Below are the maximum zone-centre phonon frequency without LO shift and elastic constant C44 of 9 crystals that contain oxygen. All values come from calculations with SevenNet-0 in SevenNet.

```
crystal	structure	max. phonon at Γ, no LO shift (cm⁻¹)	C44 (GPa)
La2ScGaO6	P-6m2	699	74.9
K6IBrO2	P4/mmm	300	11.3
Sr2HfPbO6	Fm-3m	788	25.7
Sr2TiCrO6	Fm-3m	698	77.4
AlCuO2	P3m1	818	13.3
Zr3HfO8	R-3m	600	134.0
Sc2GaInO6	R3	613	64.3
LiInIr4O8	F-43m	461	28.4
YV2InO8	I-4	774	29.3
```

The elastic constant C44 does not rise or fall with the maximum zone-centre phonon frequency without LO shift in any consistent manner here. Of the crystals in the table, Zr3HfO8 has the highest elastic constant C44 (134.0 GPa) and K6IBrO2 has the lowest elastic constant C44 (11.3 GPa).